### Calculated density of states near the Fermi level and defect formation energy of point defects in crystals that contain germanium

Listed below are 11 point defects in crystals that contain germanium with their density of states near the Fermi level and defect formation energy. All values were computed with r2SCAN using VASP.

```
crystal     crystal structure                                                            defect  DOS within 0.4 eV of the Fermi level (states/eV per atom)  defect formation energy (eV)
Ge7Sn                     R3m                 Sn-on-Ge antisite (site 6 of 7), cell of 32 atoms                                                      0.047                          0.25
Ge5Sn                    P3m1                 Sn-on-Ge antisite (site 2 of 5), cell of 24 atoms                                                      0.051                         −0.11
SiGeSn2                  P3m1       Ge-on-Si antisite (next to 1 Ge and 3 Sn), cell of 32 atoms                                                      0.107                         −0.19
Si4GeC3                  Amm2                  Ge-on-C antisite (site 2 of 2), cell of 32 atoms                                                      0.113                          1.47
W2MoSi5Ge                  Cm  Ge-on-Si antisite (next to 1 Mo, 5 Si and 4 W), cell of 27 atoms                                                      0.114                          0.72
Si3Ge3SnC                Pmm2                 Sn-on-Si antisite (next to 2 C), cell of 32 atoms                                                      0.140                          0.02
Ge9Sn                     R3m                        Ge vacancy (site 2 of 9), cell of 29 atoms                                                      0.200                          1.90
Ta2W2Si7Ge                 Cm                                  N interstitial, cell of 37 atoms                                                      0.239                          1.94
PdPtSiGe               Pmc2_1                                 Pt interstitial, cell of 33 atoms                                                      0.258                          1.18
LaCu2Ge2               I4/mmm                               La-on-Cu antisite, cell of 25 atoms                                                      0.275                          2.55
Pt2SiGe                    Pm                                 Si interstitial, cell of 33 atoms                                                      0.295                          3.73
```

Crystals with a higher density of states near the Fermi level tend to have a higher defect formation energy as well. The Ge-on-Si antisite in SiGeSn2 and the Sn-on-Ge antisite in Ge7Sn depart from this. The Ge-on-Si antisite in SiGeSn2 has the higher density of states near the Fermi level (0.107 states/eV per atom against 0.047 states/eV per atom), yet its defect formation energy is lower (−0.19 eV against 0.25 eV).